I calculated the minimum direct gaps of 6 crystals that contain aluminium with B3LYP, using PySCF, and the values are collected in the table below. The crystal structures I started from were relaxed with PBE. The column with the mean atomic mass is taken from the formula, not from the calculations.

```
crystal           minimum direct gap (eV)  mean atomic mass (u)
Al3As2P (Imm2)                      3.101                  43.6
GaAlP2 (P-4m2)                      3.093                  39.7
AlInBiAs (R3m)                      0.355                 106.4
GaAlAs2 (P-4m2)                     2.061                  61.6
AlIn3Sb3As (R3m)                    0.801                 101.5
GaAlN2 (P-4m2)                      4.377                  31.2
```

There is a loose tendency for crystals with a higher mean atomic mass to have a smaller minimum direct gap. Compare Al3As2P with GaAlP2. The mean atomic mass of Al3As2P is 43.6 u, that of GaAlP2 39.7 u, but the minimum direct gap of Al3As2P, 3.101 eV, is larger than that of GaAlP2, 3.093 eV. Split by whether they contain gallium, the crystals give mean minimum direct gaps of 3.177 eV (those 3) and 1.419 eV (the rest). The spread in minimum direct gap is set by GaAlN2, at 4.377 eV, and AlInBiAs, at 0.355 eV. When only one element is replaced by the next one down its group, I see the minimum direct gap decrease each time: GaAlN2 4.377 eV, GaAlP2 3.093 eV, GaAlAs2 2.061 eV.